# Density of states near the Fermi level and mean nearest-neighbour distance of films that contain titanium

Calculated with r2SCAN in the unnamed plane-wave code, the density of states near the Fermi level and mean nearest-neighbour distance of 14 films that contain titanium are listed here.

```json
[
  {"crystal": "TiPtSi2(010)", "crystal structure": "Pmc2_1", "film": "14.0 Å", "DOS within 0.2 eV of the Fermi level (states/eV per atom)": 0.53, "mean nearest-neighbour distance (Å)": 2.399},
  {"crystal": "Ti2FeCo(110)", "crystal structure": "–", "film": "8 Å, Co at the surface", "DOS within 0.2 eV of the Fermi level (states/eV per atom)": 0.50, "mean nearest-neighbour distance (Å)": 2.460},
  {"crystal": "ZrHfTiN3(010)", "crystal structure": "Imm2", "film": "6.7 Å", "DOS within 0.2 eV of the Fermi level (states/eV per atom)": 0.37, "mean nearest-neighbour distance (Å)": 2.156},
  {"crystal": "TiCu(001)", "crystal structure": "P4/nmm", "film": "11.8 Å", "DOS within 0.2 eV of the Fermi level (states/eV per atom)": 1.03, "mean nearest-neighbour distance (Å)": 2.569},
  {"crystal": "Ti2Al7Cu9(100)", "crystal structure": "–", "film": "9 Å, Ti at the surface", "DOS within 0.2 eV of the Fermi level (states/eV per atom)": 0.42, "mean nearest-neighbour distance (Å)": 2.466},
  {"crystal": "Ti3Ir3Se2O10(100)", "crystal structure": "–", "film": "10 Å, Se at the surface", "DOS within 0.2 eV of the Fermi level (states/eV per atom)": 0.53, "mean nearest-neighbour distance (Å)": 2.003},
  {"crystal": "Ti2NbSi3(100)", "crystal structure": "–", "film": "11 Å, Nb at the surface", "DOS within 0.2 eV of the Fermi level (states/eV per atom)": 0.57, "mean nearest-neighbour distance (Å)": 2.628},
  {"crystal": "TiAl4Mo(001)", "crystal structure": "C2/m", "film": "12.1 Å", "DOS within 0.2 eV of the Fermi level (states/eV per atom)": 0.37, "mean nearest-neighbour distance (Å)": 2.651},
  {"crystal": "ZrTiSi2Ge2(110)", "crystal structure": "F222", "film": "4.4 Å", "DOS within 0.2 eV of the Fermi level (states/eV per atom)": 0.43, "mean nearest-neighbour distance (Å)": 2.547},
  {"crystal": "Ti2GaC(11-20)", "crystal structure": "P6_3/mmc", "film": "6.1 Å", "DOS within 0.2 eV of the Fermi level (states/eV per atom)": 0.68, "mean nearest-neighbour distance (Å)": 2.182},
  {"crystal": "TiSi2(001)", "crystal structure": "Fddd", "film": "12.8 Å", "DOS within 0.2 eV of the Fermi level (states/eV per atom)": 0.55, "mean nearest-neighbour distance (Å)": 2.503},
  {"crystal": "TiAl4(11-20)", "crystal structure": "R-3m", "film": "8.8 Å", "DOS within 0.2 eV of the Fermi level (states/eV per atom)": 0.61, "mean nearest-neighbour distance (Å)": 2.728},
  {"crystal": "TiNb2N3(010)", "crystal structure": "Cmcm", "film": "7.6 Å", "DOS within 0.2 eV of the Fermi level (states/eV per atom)": 0.44, "mean nearest-neighbour distance (Å)": 2.122},
  {"crystal": "TiNb3C2N2(11-20)", "crystal structure": "P-6m2", "film": "7.6 Å", "DOS within 0.2 eV of the Fermi level (states/eV per atom)": 0.58, "mean nearest-neighbour distance (Å)": 2.080}
]
```

At the ends of the mean nearest-neighbour distance range stand Ti3Ir3Se2O10(100), with 2.003 Å, and TiAl4(11-20), with 2.728 Å. No clear link between mean nearest-neighbour distance and density of states near the Fermi level appears here. TiCu(001) and ZrTiSi2Ge2(110) have nearly the same mean nearest-neighbour distance, 2.569 Å and 2.547 Å, but clearly different densities of states near the Fermi level, 1.03 states/eV per atom and 0.43 states/eV per atom.